**Lattice parameter a and formation energy for a set of crystals of space group P4/nmm**

The table lists lattice parameter a and formation energy for 6 crystals of space group P4/nmm, calculated with PBE+D4 in CP2K 2026.2. Unlike the other columns, the mean atomic mass does not come from the calculations but from the formula.

\begin{tabular}{lrrr}
\hline
crystal & mean atomic mass (u) & a (Å) & formation energy (eV/atom) \\
\hline
Sb2S2O & 64.73 & 3.873 & -0.632 \\
Sb2Se2O & 83.49 & 3.973 & -0.511 \\
AgBiTeO & 115.11 & 4.101 & -0.625 \\
Sb2Te2O & 102.94 & 4.147 & -0.350 \\
LiMgBi & 80.08 & 4.398 & -0.371 \\
MgAuBi & 143.42 & 4.697 & -0.196 \\
\hline
\end{tabular}

Where the formation energy is higher, the lattice parameter a is usually larger too. The tendency does not hold for Sb2Se2O compared with AgBiTeO. With formation energy values of -0.511 eV/atom and -0.625 eV/atom, their lattice parameters a are 3.973 Å and 4.101 Å, so the lattice parameter a of Sb2Se2O is smaller. Along the series Sb2S2O -0.632 eV/atom, Sb2Se2O -0.511 eV/atom, Sb2Te2O -0.350 eV/atom, where one element moves down its group, the formation energy rises at each step. The formation energy ranges from -0.632 eV/atom for Sb2S2O to -0.196 eV/atom for MgAuBi.